**Table of surface energy and mean nearest-neighbour distance for films that contain titanium**

In this experiment the surface energy and mean nearest-neighbour distance of 7 films that contain titanium were computed with r2SCAN+SOC, and the unnamed code was used for all runs. The table collects the results.

| crystal | crystal structure | film | surface energy (J/m²) | mean nearest-neighbour distance (Å) |
|---|---|---|---|---|
| TiMo8(110) | I4/mmm | 13.3 Å | 2.997 | 2.6755 |
| Ti3Sn(10-11) | P6_3/mmc | 6.9 Å | 1.979 | 2.7071 |
| TiRu2Si(110) | Heusler | 10.5 Å | 2.700 | 2.5360 |
| Hf2TiCN2(001) | I4/mmm | 20.6 Å | 1.152 | 2.1892 |
| TiMo(010) | Cmmm | 9.3 Å | 2.329 | 2.6629 |
| Sr2TiO4(100) | I4/mmm | 7.7 Å | 1.110 | 2.0765 |
| HfTi4N4(001) | I4/m | 4.2 Å | 1.625 | 2.0793 |

The surface energy and the mean nearest-neighbour distance move mostly in the same direction: a higher surface energy usually goes with a larger mean nearest-neighbour distance. Compare TiRu2Si(110) with Ti3Sn(10-11): although TiRu2Si(110) has the higher surface energy, 2.700 J/m² as opposed to 1.979 J/m², its mean nearest-neighbour distance (2.5360 Å) is smaller than that of Ti3Sn(10-11) (2.7071 Å). Of all crystals in the table, TiMo8(110) has the highest surface energy, at 2.997 J/m², and Sr2TiO4(100) the lowest, at 1.110 J/m².